Calculations with optB88-vdW in SIESTA gave the Fermi velocity and lattice parameter a of the 6 crystals of space group R-3m that contain nitrogen listed here.

| crystal | mean Fermi velocity (×10⁵ m/s) | a (Å) |
|---|---|---|
| VMoN2 | 3.361 | 2.921 |
| CrMoN2 | 3.919 | 2.954 |
| NbMoN2 | 4.943 | 3.154 |
| ZrMoN2 | 4.435 | 3.215 |
| RuMoN2 | 4.027 | 3.216 |
| Ba2N | 2.935 | 3.967 |

The Fermi velocity showed no clear dependence on lattice parameter a across the table. The highest Fermi velocity was found for NbMoN2, at 4.943 ×10⁵ m/s. The lowest Fermi velocity belonged to Ba2N, at 2.935 ×10⁵ m/s.